# Computed minimum direct gap and density of crystals of four elements

We calculated minimum direct gap and density for 13 crystals of four elements. The method was r2SCAN+rVV10 and the program was VASP 6.6.1. The results are collected in the table below. The mean atomic mass is not a calculated result. It follows directly from the formula of each crystal.

```json
[
  {"crystal": "LaHfNO2 (Pmma)", "minimum direct gap (eV)": 1.67, "mean atomic mass (u)": 72.68, "density (g/cm³)": 8.7},
  {"crystal": "W4TeSe3S4 (Pm)", "minimum direct gap (eV)": 1.36, "mean atomic mass (u)": 102.34, "density (g/cm³)": 8.4},
  {"crystal": "BaSn2PbO6 (P4/mmm)", "minimum direct gap (eV)": 2.76, "mean atomic mass (u)": 67.79, "density (g/cm³)": 8.2},
  {"crystal": "Ag2PbBiI (P3m1)", "minimum direct gap (eV)": 0.72, "mean atomic mass (u)": 151.76, "density (g/cm³)": 8.2},
  {"crystal": "Ge2Sb4Te7Se (Pm)", "minimum direct gap (eV)": 0.30, "mean atomic mass (u)": 114.61, "density (g/cm³)": 6.2},
  {"crystal": "HfTiSe2S2 (Cm)", "minimum direct gap (eV)": 0.37, "mean atomic mass (u)": 74.74, "density (g/cm³)": 5.6},
  {"crystal": "Sr2ZrTiO6 (Pmm2)", "minimum direct gap (eV)": 3.21, "mean atomic mass (u)": 41.03, "density (g/cm³)": 5.2},
  {"crystal": "Y2InBN4 (Cm)", "minimum direct gap (eV)": 0.49, "mean atomic mass (u)": 44.93, "density (g/cm³)": 4.3},
  {"crystal": "Al2In2SbP3 (Pm)", "minimum direct gap (eV)": 0.41, "mean atomic mass (u)": 62.29, "density (g/cm³)": 4.2},
  {"crystal": "Al2GaAs2P (P3m1)", "minimum direct gap (eV)": 1.90, "mean atomic mass (u)": 50.75, "density (g/cm³)": 3.9},
  {"crystal": "Al3SbAsP (P3m1)", "minimum direct gap (eV)": 1.08, "mean atomic mass (u)": 51.43, "density (g/cm³)": 3.6},
  {"crystal": "SrAl2B2O7 (R32)", "minimum direct gap (eV)": 5.16, "mean atomic mass (u)": 22.93, "density (g/cm³)": 2.7},
  {"crystal": "H2C4SN (P2_1/c)", "minimum direct gap (eV)": 3.04, "mean atomic mass (u)": 12.02, "density (g/cm³)": 1.8}
]
```

- The mean atomic mass and the minimum direct gap tend to move in opposite directions. A crystal with a higher mean atomic mass usually has a smaller minimum direct gap.
- The tendency does not hold everywhere. Take LaHfNO2 and Y2InBN4. The mean atomic mass of LaHfNO2 is 72.68 u and that of Y2InBN4 is 44.93 u, so LaHfNO2 has the higher mean atomic mass. Even so, the minimum direct gap of LaHfNO2 is larger than that of Y2InBN4, 1.67 eV compared with 0.49 eV.
- Another exception is W4TeSe3S4 compared with Al2In2SbP3. W4TeSe3S4 has the higher mean atomic mass, 102.34 u against 62.29 u. Yet its minimum direct gap is larger, 1.36 eV compared with 0.41 eV.
- The minimum direct gap is largest for SrAl2B2O7 (5.16 eV) and smallest for Ge2Sb4Te7Se (0.30 eV).
- It helps to look at a subset. Among the crystals, 4 contain oxygen. Their mean minimum direct gap is 3.20 eV, against 1.07 eV for the remaining ones.

Not every crystal in this list is known to be makeable. Calculations like these do not settle that question, and some of the crystals exist only on paper.